### Calculated gap between filled and empty levels and defect formation energy for point defects in crystals that contain gallium

Listed here are 14 point defects in crystals that contain gallium together with their gap between filled and empty levels and defect formation energy. The values were computed with r2SCAN in VASP.

| crystal | crystal structure | defect | gap between filled and empty levels (eV) | defect formation energy (eV) |
|---|---|---|---|---|
| Sc3GaO6 | R-3 | Sc-on-Ga antisite, cell of 40 atoms | 4.771 | -4.35 |
| InGaZnO4 | Imma | In-on-Ga antisite, cell of 28 atoms | 2.311 | 0.95 |
| Li3AlGa2O6 | C2/m | Ga-on-Li antisite (site 2 of 2), cell of 36 atoms | 1.869 | 6.30 |
| ScGaCu2O4 | P-3m1 | Ga-on-Sc antisite, cell of 32 atoms | 1.353 | 4.37 |
| Sc3Al4GaN8 | Cm | N vacancy (site 4 of 8), cell of 31 atoms | 0.655 | 4.86 |
| Ga2In4As3P3 | Cm | Ga-on-In antisite (site 3 of 4), cell of 36 atoms | 0.636 | -0.21 |
| AlGa4As5 | Cm | As-on-Ga antisite (site 4 of 4), cell of 30 atoms | 0.622 | 2.43 |
| Al4GaSb5 | Imm2 | Sb-on-Ga antisite, cell of 50 atoms | 0.619 | 1.97 |
| YGa2N3 | P3m1 | N interstitial, cell of 25 atoms | 0.535 | 2.10 |
| Ga4In3Sb6As | Cm | Sb vacancy (site 2 of 6), cell of 27 atoms | 0.000 | 2.49 |
| GaInAs2 | Cm | As vacancy (site 6 of 6), cell of 23 atoms | 0.000 | 2.37 |
| Ga5In2P7 | Imm2 | Ga-on-P antisite (site 1 of 4), cell of 28 atoms | 0.000 | 2.41 |
| AlGa5As2N4 | P3m1 | As vacancy (next to 3 Al and 1 Ga), cell of 35 atoms | 0.000 | -0.31 |
| GaCuS2 | I-42d | Cu interstitial, cell of 33 atoms | 0.000 | 2.89 |

In this table the gap between filled and empty levels and the defect formation energy show no clear relation.